# Crystals that contain aluminium: Poisson's ratio, shear modulus and bulk modulus

Calculated Poisson's ratio, shear modulus and bulk modulus are tabulated for 8 crystals that contain aluminium. Calculations were done with MACE-MPA-0 in MACE 0.3.16.

| crystal | Poisson's ratio | shear modulus (GPa) | bulk modulus (GPa) |
|---|---|---|---|
| Al2GaIn3As4P2 (C2) | 0.312 | 28.32 | 66.00 |
| AlCoCu (P3m1) | 0.320 | 55.93 | 136.97 |
| TiNbAl2Co2Pt2 (Pmmm) | 0.342 | 67.07 | 190.34 |
| Al3NiIrRu (P4mm) | 0.269 | 107.77 | 197.65 |
| LiCr4AlS8 (F-43m) | 0.323 | 33.27 | 82.63 |
| TaAl4W (Imma) | 0.350 | 53.14 | 158.98 |
| AlMo (Cmmm) | 0.338 | 72.61 | 199.28 |
| ScAl2InN4 (P2/m) | 0.249 | 127.55 | 211.73 |

ScAl2InN4 has the highest bulk modulus in the table, at 211.73 GPa. Al2GaIn3As4P2 has the lowest, at 66.00 GPa. Where the shear modulus is higher, the bulk modulus is usually higher as well. Compare AlCoCu (shear modulus 55.93 GPa, bulk modulus 136.97 GPa) with TaAl4W (shear modulus 53.14 GPa, bulk modulus 158.98 GPa). AlCoCu has the higher shear modulus, yet the lower bulk modulus.